The table covers 10 crystals that contain sulfur. Its columns give the formation energy and band gap. Every value comes from a calculation with PBEsol in VASP.

```
crystal,structure,formation energy (eV/atom),band gap (eV)
Cu2ZnSnS4,Aem2,-0.41,0.00
ZrSnSe2S2,Cmmm,-0.77,0.00
Sn4Te3S,Pm,-0.31,0.00
Li3SbS4,I-42m,-0.85,2.13
Hg2Pb4SeS5,P3m1,-0.27,0.29
InBSBr4,F-43m,0.00,0.00
K2TiSb2S6,P-3,-0.91,0.77
LiY3Se2S3,P-62m,-1.47,2.14
SnPb4TeS4,R3m,-0.49,0.15
Cu2SnS3,Cm,-0.31,0.00
```

With 2.13 eV and 2.14 eV, the band gap of Li3SbS4 and LiY3Se2S3 is nearly the same. The formation energy of Li3SbS4 is -0.85 eV/atom, that of LiY3Se2S3 is -1.47 eV/atom. Crystals with a larger band gap mostly have a lower formation energy. Check Hg2Pb4SeS5 and ZrSnSe2S2 for yourself. Hg2Pb4SeS5 has the larger band gap (0.29 eV, against 0.00 eV for ZrSnSe2S2), yet its formation energy (-0.27 eV/atom) is higher than that of ZrSnSe2S2 (-0.77 eV/atom). The mean band gap is 0.03 eV for the 5 crystals that contain tin. It is 1.07 eV for the remaining ones. Whether all of these crystals can be made is not shown by such calculations. Some have never been more than hypothetical.